## Surface energy and mean nearest-neighbour distance across films that contain zinc

Here are 13 films that contain zinc with their surface energy and mean nearest-neighbour distance. The values come from PET-OMat-S calculations run in UPET 0.3.1.

| crystal | crystal structure | film | surface energy (J/m²) | mean nearest-neighbour distance (Å) |
|---|---|---|---|---|
| Zn2SeS(10-10) | P6_3mc | 16.8 Å | 0.40 | 2.3570 |
| SrZnCuGe2(100) | I-4m2 | 6.3 Å | 0.82 | 2.6375 |
| Zn4TeS3(11-20) | P3m1 | 9.8 Å | 0.21 | 2.3559 |
| LiZn3(0001) | P6_3/mmc | 6.6 Å | 0.69 | 2.7367 |
| Ca2ZnN2(100) | I4/mmm | 8.9 Å | 1.17 | 2.0340 |
| Mn2ZnNi(110) | P4/mmm | 4.1 Å | 1.53 | 2.4795 |
| Zn3Hg2S5(11-20) | R3m | 5.9 Å | 0.25 | 2.3553 |
| Zn3SeS2(11-20) | P3m1 | 5.8 Å | 0.39 | 2.3237 |
| ZnCdTeSe(11-20) | P3m1 | 4.3 Å | 0.10 | 2.5207 |
| ZnBe6Ni(11-20) | R-3m | 9.2 Å | 1.50 | 2.2049 |
| MgZnCd2Te4(010) | Cm | 11.5 Å | 0.22 | 2.7361 |
| CdZnS2(10-10) | P6_3mc | 10.4 Å | 0.41 | 2.3658 |
| ZnAs(001) | Pbca | 11.5 Å | 0.39 | 2.4498 |

Comparing the surface energy with the mean nearest-neighbour distance across the table, there is no clear pattern. The mean surface energy is 0.18 J/m² among the 3 crystals that contain tellurium and 0.76 J/m² among the remaining ones. Mn2ZnNi(110) has the highest surface energy in the table (1.53 J/m²), and ZnCdTeSe(11-20) has the lowest surface energy (0.10 J/m²).